# Calculated values: volume per atom and density of crystals that contain barium

Below are 16 crystals that contain barium with their volume per atom and density. The values come from calculations with PET-OMat-S, run in UPET 0.3.1.

```
crystal     structure  volume per atom (Å³)  density (g/cm³)
BaCu4As2         R-3m                  18.2            7.065
BaGa2As2       P2_1/c                  26.9            5.260
BaH2            P-62m                  18.6            4.152
BaTi2PbO6        Pmm2                  13.3            6.705
Ba3Ti3O8         C2/m                  14.4            5.638
Ba2CdWO6        Fm-3m                  15.3            7.237
BaBi2Cl8         C2/m                  26.7            4.737
Ba2LaRuO6         P-1                  16.1            6.317
Ba2ZnReO6       Fm-3m                  13.8            7.469
Ba2MnO3          C2/c                  19.0            5.514
Ba2ZrTiO6        Amm2                  14.5            5.842
BaSrZrHfO6       Pmmm                  14.7            6.681
BaPbSO2        P4/mmm                  20.7            6.567
Cs2BaSi4         Ima2                  36.0            3.400
BaMn2As2       I4/mmm                  20.2            6.520
Ba2NCl           R-3m                  28.7            4.691
```

The volume per atom ranges from 13.3 Å³ for BaTi2PbO6 to 36.0 Å³ for Cs2BaSi4. Where the density is higher, the volume per atom is mostly smaller. One exception is BaCu4As2 against Ba3Ti3O8. BaCu4As2 has the higher density (7.065 g/cm³ against 5.638 g/cm³), but its volume per atom is larger: 18.2 Å³ against 14.4 Å³. Although its atoms take up more room, BaCu4As2 is denser than Ba3Ti3O8. The mean atomic mass decides this. It is 77.3 u for BaCu4As2 and 48.8 u for Ba3Ti3O8. Density equals mean atomic mass over volume per atom. BaGa2As2 against BaH2 is a further exception. For BaGa2As2 the density is 5.260 g/cm³, for BaH2 it is 4.152 g/cm³, so BaGa2As2 has the higher density. The volume per atom of BaGa2As2 is 26.9 Å³, which is larger than 18.6 Å³. The mean atomic mass of BaGa2As2 is 85.3 u. That of BaH2 is 46.4 u. This difference makes BaGa2As2 denser, even with its larger volume per atom. Density is mean atomic mass over volume per atom. The 9 crystals that contain oxygen have a mean volume per atom of 15.8 Å³. The rest average 25.0 Å³.